# Crystals that contain aluminium: entropy at 298 K and transverse speed of sound

Calculations with PBEsol in VASP 6.6.1 were carried out for 19 crystals that contain aluminium. The table lists the resulting entropy at 298 K and transverse speed of sound.

```json
[
  {"crystal": "Al2HgTe4 (I-4)", "entropy at 298 K (J/(K·mol of atoms))": 42, "transverse speed of sound (km/s)": 1.742},
  {"crystal": "AlAgSe2 (I-42d)", "entropy at 298 K (J/(K·mol of atoms))": 38, "transverse speed of sound (km/s)": 1.903},
  {"crystal": "AlAg (WC type)", "entropy at 298 K (J/(K·mol of atoms))": 36, "transverse speed of sound (km/s)": 2.288},
  {"crystal": "ZrAlCu2 (Heusler)", "entropy at 298 K (J/(K·mol of atoms))": 33, "transverse speed of sound (km/s)": 2.733},
  {"crystal": "Al3Pd5 (Cmmm)", "entropy at 298 K (J/(K·mol of atoms))": 32, "transverse speed of sound (km/s)": 2.808},
  {"crystal": "Al2GaSb2P (P3m1)", "entropy at 298 K (J/(K·mol of atoms))": 31, "transverse speed of sound (km/s)": 2.796},
  {"crystal": "Sc2AlNi3 (P-3m1)", "entropy at 298 K (J/(K·mol of atoms))": 31, "transverse speed of sound (km/s)": 3.045},
  {"crystal": "Y3AlC (Pm-3m)", "entropy at 298 K (J/(K·mol of atoms))": 31, "transverse speed of sound (km/s)": 3.826},
  {"crystal": "NaAlGe (half-Heusler)", "entropy at 298 K (J/(K·mol of atoms))": 30, "transverse speed of sound (km/s)": 3.234},
  {"crystal": "Al4SbAs3 (I-42m)", "entropy at 298 K (J/(K·mol of atoms))": 29, "transverse speed of sound (km/s)": 3.057},
  {"crystal": "Al3Cu (P4/mmm)", "entropy at 298 K (J/(K·mol of atoms))": 29, "transverse speed of sound (km/s)": 3.603},
  {"crystal": "YAl2 (cubic Laves)", "entropy at 298 K (J/(K·mol of atoms))": 28, "transverse speed of sound (km/s)": 3.995},
  {"crystal": "Al3As2P (P3m1)", "entropy at 298 K (J/(K·mol of atoms))": 26, "transverse speed of sound (km/s)": 3.553},
  {"crystal": "AlGa3P4 (P-43m)", "entropy at 298 K (J/(K·mol of atoms))": 25, "transverse speed of sound (km/s)": 3.711},
  {"crystal": "Al2S3 (Cc)", "entropy at 298 K (J/(K·mol of atoms))": 24, "transverse speed of sound (km/s)": 3.193},
  {"crystal": "Al3InP4 (Pm)", "entropy at 298 K (J/(K·mol of atoms))": 24, "transverse speed of sound (km/s)": 3.627},
  {"crystal": "TiTaAl6 (Cmmm)", "entropy at 298 K (J/(K·mol of atoms))": 23, "transverse speed of sound (km/s)": 4.434},
  {"crystal": "AlGa2Cu3O6 (C2/m)", "entropy at 298 K (J/(K·mol of atoms))": 19, "transverse speed of sound (km/s)": 3.393},
  {"crystal": "Al2GaN3 (I4/mmm)", "entropy at 298 K (J/(K·mol of atoms))": 13, "transverse speed of sound (km/s)": 6.083}
]
```

Crystals with a higher entropy at 298 K generally had a lower transverse speed of sound. The trend did not hold for Y3AlC compared with Al2S3. Although Y3AlC had the higher entropy at 298 K (31 J/(K·mol of atoms) versus 24 J/(K·mol of atoms)), its transverse speed of sound (3.826 km/s) was higher than that of Al2S3 (3.193 km/s).